### Point defects in crystals that contain oxygen: maximum atomic spin moment and gap between filled and empty levels

For 9 point defects in crystals that contain oxygen, the table gives maximum atomic spin moment and gap between filled and empty levels. The values come from r2SCANh calculations run in the unnamed code. Before these calculations, all structures had been relaxed with PBEsol.

| crystal | crystal structure | defect | max. spin moment of an atom (μB) | gap between filled and empty levels (eV) |
|---|---|---|---|---|
| GaIn3O6 | R3 | F interstitial, cell of 41 atoms | 0.14 | 0.0 |
| Zr3Ti2Pb5O15 | Cm | Ga-doped, cell of 25 atoms | 0.16 | 1.7 |
| Al3GaO6 | Cm | Pb-doped, cell of 30 atoms | 0.16 | 0.9 |
| ScTaPb2O6 | Amm2 | In-doped, cell of 40 atoms | 0.16 | 1.5 |
| Mg3Zn2O5 | R-3m | Zn vacancy, cell of 39 atoms | 0.23 | 0.0 |
| TiSiO4 | C2 | B-doped, cell of 36 atoms | 0.24 | 0.6 |
| Na3VO4 | I-42m | Ti-doped, cell of 32 atoms | 0.24 | 0.8 |
| TaNbO5 | P2/m | P-doped, cell of 28 atoms | 0.46 | 2.1 |
| HfTiO4 | F-43m | Er-doped, cell of 24 atoms | 2.96 | 0.0 |

Across these crystals, knowing the maximum atomic spin moment says little about the gap between filled and empty levels.